The table lists the band gaps of 7 crystals that contain rubidium, calculated with LAK in VASP. Structural relaxation had been carried out with r2SCAN before the present calculations. Unlike the other columns, the mean atomic mass is derived from the formula rather than calculated.

| crystal | structure | band gap (eV) | mean atomic mass (u) |
|---|---|---|---|
| Rb4Au7Sn2 | R-3m | 0.000 | 150.62 |
| RbBiO2 | R-3m | 1.296 | 81.61 |
| Rb2WCl6 | Fm-3m | 0.000 | 63.05 |
| Rb2TeCl6 | Fm-3m | 2.857 | 56.80 |
| RbNiCl3 | P6_3/mmc | 2.533 | 50.10 |
| CsRb2ScF6 | I4/m | 6.527 | 46.28 |
| RbSn2P3O12 | R-3 | 4.819 | 33.77 |

The mean atomic mass mostly decreases as the band gap increases. Compared with Rb2WCl6, RbBiO2 has a larger band gap (1.296 eV against 0.000 eV) but a higher mean atomic mass (81.61 u against 63.05 u), contrary to the trend.